Computed values of substitution energy, density of states near the Fermi level and distance to the site's neighbours for point defects in crystals that contain aluminium

The following values of substitution energy, density of states near the Fermi level and distance to the site's neighbours were obtained from r2SCAN+rVV10 calculations in the unnamed code for 12 point defects in crystals that contain aluminium.

| crystal | crystal structure | defect | substitution energy (eV) | DOS within 0.4 eV of the Fermi level (states/eV per atom) | mean distance to neighbours (Å) |
|---|---|---|---|---|---|
| TiAl | P4/mmm | Pb-doped, cell of 32 atoms | 0.9 | 0.771 | 2.92 |
| Ti2Al2NiCu2Ir | P-4m2 | Zn-doped, cell of 32 atoms | 0.1 | 0.514 | 2.59 |
| AlPt3 | I4/mcm | Pd-doped, cell of 32 atoms | 0.1 | 0.481 | 2.75 |
| Ti2Al2Cu2PtIr | P-4m2 | Pb-doped, cell of 32 atoms | 2.2 | 0.459 | 2.79 |
| AlNi | R-3m | Cu-doped, +1.6% biaxial strain in the (0001) plane, cell of 32 atoms | 0.5 | 0.436 | 2.65 |
| AlPd | CsCl type | Pt-doped, cell of 32 atoms | −0.3 | 0.321 | 2.64 |
| MnAl12 | Im-3 | Zn-doped, cell of 26 atoms | 0.2 | 0.292 | 2.75 |
| Al5Mo | R-3c | As-doped, cell of 48 atoms | 1.2 | 0.274 | 2.79 |
| Al3Ni2 | P-3m1 | Cu-doped, cell of 45 atoms | 0.8 | 0.245 | 2.56 |
| Al6Ni2CuPt | P3m1 | Sn-doped, cell of 30 atoms | 1.1 | 0.198 | 2.54 |
| AlAs | NiAs type | Ge-doped, cell of 48 atoms | 1.3 | 0.196 | 2.66 |
| Li5Al4 | C2/m | Ge-doped, cell of 72 atoms | −0.4 | 0.141 | 2.92 |

There is no clear tendency linking the density of states near the Fermi level to the distance to the site's neighbours here. For the 3 crystals that contain titanium, the density of states near the Fermi level averages 0.581 states/eV per atom. The other crystals average 0.287 states/eV per atom.

All defects considered are neutral. Their energies are given for atoms exchanged with the pure elements.